# Hydrogen interstitials in crystals that contain titanium: defect formation energy and maximum shift of a host atom

This log entry collects the defect formation energy and maximum shift of a host atom of 13 hydrogen interstitials in crystals that contain titanium, calculated at the MACE-MPA-0 level in MACE.

```
crystal     crystal structure                                                                      defect  defect formation energy (eV)  max. shift of a host atom (Å)
TiMoN2                  P-3m1  H interstitial, +0.5% biaxial strain in the (0001) plane, cell of 37 atoms                         1.425                          0.111
ZrTi2N3                I4/mmm                                            H interstitial, cell of 31 atoms                         1.237                          0.153
HfTiCN                    R3m                                            H interstitial, cell of 29 atoms                         1.017                          0.142
TiTaMo2Si8               C222                                            H interstitial, cell of 25 atoms                         0.873                          0.233
Ba2ZrTiO6                P4mm                                            H interstitial, cell of 31 atoms                         0.332                          0.463
TiO2                 I4_1/amd                                            H interstitial, cell of 31 atoms                         0.124                          0.315
TiSn3S8                  R-3m                                            H interstitial, cell of 25 atoms                        −0.125                          0.189
TiC               zinc blende                                            H interstitial, cell of 33 atoms                        −0.263                          0.099
TiAl2                    Pmmn                                            H interstitial, cell of 25 atoms                        −0.633                          0.056
Ti4TaC4                  I4/m                                            H interstitial, cell of 37 atoms                        −0.668                          0.008
Ti                        fcc                                            H interstitial, cell of 37 atoms                        −0.729                          0.027
Ti2N                 I4_1/amd                                            H interstitial, cell of 31 atoms                        −0.810                          0.008
YTiSi                  P4/nmm                                            H interstitial, cell of 25 atoms                        −0.969                          0.065
```

Set side by side, defect formation energy and maximum shift of a host atom mostly move in the same direction, a higher defect formation energy going with a larger maximum shift of a host atom. An exception is the H interstitial in TiMoN2 against the H interstitial in TiO2. Its defect formation energy is higher (1.425 eV against 0.124 eV), yet its maximum shift of a host atom is smaller (0.111 Å against 0.315 Å). Looking down the defect formation energy column, the values run from −0.969 eV for the H interstitial in YTiSi to 1.425 eV for the H interstitial in TiMoN2. Those that contain nitrogen, 4 in number, average a defect formation energy of 0.717 eV. For the other crystals the mean is −0.229 eV.